This brief covers 15 point defects in crystals that contain selenium. The maximum atomic spin moment and defect formation energy in the table come from my PBE calculations in GPAW.

<table>
<tr><th>crystal</th><th>crystal structure</th><th>defect</th><th>max. spin moment of an atom (μB)</th><th>defect formation energy (eV)</th></tr>
<tr><td>Ba2As2Se5</td><td>P2_1</td><td>As vacancy (site 4 of 4), cell of 35 atoms</td><td>0.15</td><td>1.4</td></tr>
<tr><td>PdSeO3</td><td>–</td><td>Se vacancy, sheet, cell of 19 atoms</td><td>0.32</td><td>3.2</td></tr>
<tr><td>AlGa5Se6</td><td>–</td><td>Se-on-Ga antisite (site 3 of 3), sheet, cell of 36 atoms</td><td>0.22</td><td>2.6</td></tr>
<tr><td>MnGa2Se4</td><td>I-42m</td><td>H interstitial, cell of 29 atoms</td><td>4.08</td><td>0.7</td></tr>
<tr><td>CrAgSe2</td><td>R3m</td><td>F interstitial, +1% biaxial strain in the (0001) plane, cell of 29 atoms</td><td>2.86</td><td>−1.4</td></tr>
<tr><td>GaInTeSe</td><td>–</td><td>Ga-on-Te antisite, sheet, cell of 36 atoms</td><td>0.10</td><td>2.1</td></tr>
<tr><td>WSe2</td><td>–</td><td>W-on-Se antisite, sheet, cell of 36 atoms</td><td>1.02</td><td>5.4</td></tr>
<tr><td>Mg8SeS7</td><td>P3m1</td><td>Mg vacancy (site 4 of 8), cell of 47 atoms</td><td>0.24</td><td>6.1</td></tr>
<tr><td>GaSe</td><td>–</td><td>Ga-on-Se antisite, sheet, cell of 36 atoms</td><td>0.12</td><td>1.8</td></tr>
<tr><td>NaBiTeSe</td><td>R3m</td><td>Bi-on-Te antisite, cell of 28 atoms</td><td>0.14</td><td>1.7</td></tr>
<tr><td>MgZnSe2</td><td>P3m1</td><td>Mg interstitial, cell of 37 atoms</td><td>0.00</td><td>2.3</td></tr>
<tr><td>BaCd2SeC</td><td>P3m1</td><td>Se-on-Cd antisite (7-fold site), −1% biaxial strain in the (0001) plane, cell of 30 atoms</td><td>0.35</td><td>0.2</td></tr>
<tr><td>Ga2TeSe</td><td>–</td><td>Se-on-Ga antisite (next to 1 Ga and 3 Te), sheet, cell of 64 atoms</td><td>0.16</td><td>2.2</td></tr>
<tr><td>Y2Se3</td><td>–</td><td>Y vacancy, sheet, cell of 34 atoms</td><td>0.28</td><td>7.6</td></tr>
<tr><td>Bi2Te2Se</td><td>–</td><td>Bi-on-Te antisite, sheet, cell of 35 atoms</td><td>0.09</td><td>1.3</td></tr>
</table>

I find the largest maximum atomic spin moment for the H interstitial in MnGa2Se4 (4.08 μB) and the smallest for the Mg interstitial in MgZnSe2 (0.00 μB). I find no clear link between the defect formation energy and the maximum atomic spin moment for these crystals.

Defect energies are for neutral defects, with atoms exchanged with the pure elements.